Calculated values of mean nearest-neighbour distance and formation energy for 12 crystals of space group R-3m that contain nitrogen are collected in the table. The calculations used PET-OMat-S in UPET 0.3.1.

| crystal | mean nearest-neighbour distance (Å) | formation energy (eV/atom) |
|---|---|---|
| GeSnN2 | 2.227 | 0.490 |
| KN3 | 1.613 | -0.254 |
| Ba2N | 2.787 | -0.441 |
| VWN2 | 2.107 | -0.475 |
| ZrRuN2 | 2.197 | -0.773 |
| LiNbN2 | 2.162 | -0.911 |
| ZrNbN2 | 2.258 | -1.386 |
| TiVN2 | 2.090 | -1.396 |
| MgZrN2 | 2.248 | -1.438 |
| HfTi2V2N5 | 2.117 | -1.461 |
| Ti5CN4 | 2.129 | -1.615 |
| Hf3TiN4 | 2.229 | -1.790 |

Looking at the formation energy alone, the range runs from -1.790 eV/atom for Hf3TiN4 to 0.490 eV/atom for GeSnN2. No clear link between the formation energy and the mean nearest-neighbour distance can be seen here.